For 13 point defects in crystals that contain ruthenium, the density of states near the Fermi level, outward shift of the neighbours and maximum shift of a host atom were calculated with r2SCAN using the unnamed plane-wave code, and the table gives the results.

```
crystal	crystal structure	defect	DOS within 0.4 eV of the Fermi level (states/eV per atom)	mean outward shift of neighbours (Å)	max. shift of a host atom (Å)
Ru6WMo	Amm2	Ru-on-W antisite, −4.5% biaxial strain in the (11-20) plane, cell of 32 atoms	0.81	-0.02	0.03
Al4RhRu3	Im-3m	Ru vacancy, cell of 31 atoms	0.55	0.03	0.04
AlGa5Ru6	Pmmm	Ru vacancy (next to 8 Ga), cell of 23 atoms	0.69	-0.03	0.04
PtRu2	Immm	Ru-on-Pt antisite, cell of 27 atoms	0.88	-0.04	0.04
Nb3Ru	P4/mmm	Ru-on-Nb antisite (next to 4 Nb and 4 Ru), cell of 32 atoms	0.66	-0.01	0.05
Ru3Mo	P6_3/mmc	Ru vacancy, cell of 23 atoms	0.96	-0.01	0.05
PtRu3	Imm2	Ru vacancy (next to 3 Pt and 9 Ru), cell of 35 atoms	1.06	-0.01	0.06
RuSi	CsCl type	Si vacancy, cell of 31 atoms	0.24	0.06	0.08
RuMo2N3	Cmc2_1	N vacancy (next to 5 Mo and 1 Ru), cell of 35 atoms	0.47	-0.03	0.14
Sc3AuRu2	P4/mmm	Sc vacancy (13-fold site), cell of 23 atoms	0.48	-0.04	0.15
TiNbRu2O8	Cmmm	O vacancy (next to 1 Nb, 1 Ru and 1 Ti), cell of 23 atoms	0.33	-0.02	0.36
RuBi6O12	R-3	Bi vacancy, cell of 37 atoms	0.21	0.25	0.61
Al2RuB6	R-3m	B vacancy, cell of 35 atoms	0.22	0.08	0.65
```

- The maximum shift of a host atom ranges from 0.03 Å for the Ru-on-W antisite in Ru6WMo to 0.65 Å for the B vacancy in Al2RuB6.
- As the maximum shift of a host atom increases, the density of states near the Fermi level mostly decreases.
- The Ru vacancy in PtRu3 and the Ru vacancy in Al4RhRu3 run against this tendency: the Ru vacancy in PtRu3 has the larger maximum shift of a host atom (0.06 Å against 0.04 Å), yet its density of states near the Fermi level is higher, 1.06 states/eV per atom against 0.55 states/eV per atom.
- The comparison of the Ru vacancy in Ru3Mo with the Ru vacancy in AlGa5Ru6 gives one more exception. Although the Ru vacancy in Ru3Mo has the larger maximum shift of a host atom (0.05 Å against 0.04 Å), its density of states near the Fermi level is higher than that of the Ru vacancy in AlGa5Ru6 (0.96 states/eV per atom against 0.69 states/eV per atom).